# Crystals of space group Pnma that contain iodine: band gap, lattice parameter a, density and lattice parameter b

For this report I calculated the band gap, lattice parameter a, density and lattice parameter b of 7 crystals of space group Pnma that contain iodine, using PBE+D3(BJ) in VASP, and the results are gathered in the table below.

| crystal | band gap (eV) | a (Å) | density (g/cm³) | b (Å) |
|---|---|---|---|---|
| BaI2 | 3.288 | 8.8140 | 5.26 | 5.27 |
| BiSeI | 1.460 | 8.6572 | 7.20 | 4.21 |
| BiSI | 1.734 | 8.4557 | 6.82 | 4.16 |
| SbSeI | 1.311 | 8.6287 | 5.91 | 4.11 |
| SbSI | 1.558 | 8.4336 | 5.39 | 4.06 |
| AsSI | 1.256 | 8.3098 | 4.91 | 3.84 |
| MoAsI | 0.000 | 6.3209 | 7.44 | 3.41 |

There is a general tendency for the lattice parameter b to be larger where the lattice parameter a is larger. One exception concerns SbSeI and BiSI. The lattice parameter a is larger for SbSeI (8.6287 Å) than for BiSI (8.4557 Å), while the lattice parameter b of SbSeI, at 4.11 Å, is smaller than that of BiSI, at 4.16 Å.

Looking at the lattice parameter a, the two ends of the range are BaI2 at 8.8140 Å and MoAsI at 6.3209 Å. Along AsSI 8.3098 Å, SbSI 8.4336 Å, BiSI 8.4557 Å the lattice parameter a grows with each step down the group.